For this exercise, 11 crystals of three elements were calculated with CHGNet 0.3.0 in the chgnet package, and the table gives their bulk modulus, mean nearest-neighbour distance, elastic constant C44 and elastic constant C11.

```json
[
  {"crystal": "CrWO6 (Fm-3m)", "bulk modulus (GPa)": 179.58, "mean nearest-neighbour distance (Å)": 1.83, "C44 (GPa)": 36, "C11 (GPa)": 363.0},
  {"crystal": "CrMoO6 (P4/mmm)", "bulk modulus (GPa)": 151.40, "mean nearest-neighbour distance (Å)": 1.85, "C44 (GPa)": 36, "C11 (GPa)": 252.1},
  {"crystal": "LiNbO3 (R-3)", "bulk modulus (GPa)": 65.63, "mean nearest-neighbour distance (Å)": 1.96, "C44 (GPa)": 6, "C11 (GPa)": 144.2},
  {"crystal": "MgZn2O3 (P3m1)", "bulk modulus (GPa)": 112.94, "mean nearest-neighbour distance (Å)": 2.00, "C44 (GPa)": 24, "C11 (GPa)": 172.6},
  {"crystal": "Cd5CoO6 (P3m1)", "bulk modulus (GPa)": 89.87, "mean nearest-neighbour distance (Å)": 2.16, "C44 (GPa)": 22, "C11 (GPa)": 119.5},
  {"crystal": "CdCoO2 (P4/mmm)", "bulk modulus (GPa)": 164.57, "mean nearest-neighbour distance (Å)": 2.27, "C44 (GPa)": 39, "C11 (GPa)": 228.0},
  {"crystal": "Ga2BAs3 (P3m1)", "bulk modulus (GPa)": 79.10, "mean nearest-neighbour distance (Å)": 2.28, "C44 (GPa)": 16, "C11 (GPa)": 93.4},
  {"crystal": "CeRh3B (Pm-3m)", "bulk modulus (GPa)": 205.11, "mean nearest-neighbour distance (Å)": 2.30, "C44 (GPa)": 13, "C11 (GPa)": 271.2},
  {"crystal": "MnGaCo2 (Heusler)", "bulk modulus (GPa)": 188.63, "mean nearest-neighbour distance (Å)": 2.48, "C44 (GPa)": 59, "C11 (GPa)": 228.1},
  {"crystal": "PtTeS (F-43m)", "bulk modulus (GPa)": 31.80, "mean nearest-neighbour distance (Å)": 2.52, "C44 (GPa)": 10, "C11 (GPa)": 46.3},
  {"crystal": "Mg2Cd3Te5 (I-4m2)", "bulk modulus (GPa)": 36.70, "mean nearest-neighbour distance (Å)": 2.84, "C44 (GPa)": 4, "C11 (GPa)": 42.3}
]
```

On the whole, a higher elastic constant C11 goes with a higher bulk modulus in this table. Not every pair follows this. Although CrWO6 has a higher elastic constant C11 than CeRh3B (363.0 GPa against 271.2 GPa), its bulk modulus is lower (179.58 GPa against 205.11 GPa). In this set, no crystal has a bulk modulus above that of CeRh3B (205.11 GPa), and none has one below that of PtTeS (31.80 GPa).